Cerium-doped crystals: change in volume per atom and gap between filled and empty levels

Below are PBEsol results for 9 cerium-doped crystals. The calculations were run in VASP and give the change in volume per atom and gap between filled and empty levels of each crystal.

| crystal | crystal structure | defect | change in volume (%) | gap between filled and empty levels (eV) |
|---|---|---|---|---|
| Al3InO6 | R3 | Ce-doped, cell of 40 atoms | 6.0 | 0.000 |
| HfO2 | P4_2/nmc | Ce-doped, cell of 24 atoms | 2.7 | 2.145 |
| In2O3 | R-3c | Ce-doped, cell of 30 atoms | 2.5 | 0.000 |
| Si5GeN8 | Cc | Ce-doped, cell of 28 atoms | 4.7 | 1.529 |
| La2Zr2O7 | Fd-3m | Ce-doped, cell of 44 atoms | −0.3 | 0.182 |
| Sn3N4 | Fd-3m | Ce-doped, cell of 28 atoms | 2.3 | 0.228 |
| Si3N4 | P31c | Ce-doped, cell of 28 atoms | 4.9 | 1.496 |
| Sc2AlGaO6 | R3 | Ce-doped, cell of 40 atoms | 2.3 | 0.172 |
| Si2GeN4 | Cc | Ce-doped, cell of 28 atoms | 6.0 | 1.195 |

3 crystals in the table contain silicon. Their mean gap between filled and empty levels is 1.407 eV. The remaining crystals average 0.455 eV. The data give no sign of a systematic connection between gap between filled and empty levels and change in volume per atom.